Here you will find calculated values of the density and volume per atom for 17 elemental crystals. The calculations were done with PBE in VASP.

```
crystal  structure  density (g/cm³)  volume per atom (Å³)
Be             P-3              1.9                   7.9
Nb            Pnma              8.4                  18.3
S           P4_332              2.9                  18.7
Be            R-3c              1.8                   8.2
Si           P-31c              2.5                  18.9
Ba          I4/mmm              3.6                  63.4
V           I4/mmm              6.2                  13.6
Ga          I4/mmm              6.1                  18.9
P             Pccn              2.9                  17.5
Ho             fcc              8.8                  31.0
Au            Cmcm             18.2                  18.0
Br           Ia-3d              3.8                  35.1
Ge           P-6m2              5.1                  23.9
Te              P1              4.6                  46.4
Ge            Pnnm              4.3                  28.0
Mg             bcc              1.8                  22.8
S         I4_1/amd              2.2                  23.7
```

Knowing the density of a crystal in this set does not tell you much about its volume per atom. The density of a crystal follows from two numbers: the mean atomic mass and the volume per atom. Dividing the first by the second and multiplying by 1.6605 converts u per Å³ into g/cm³.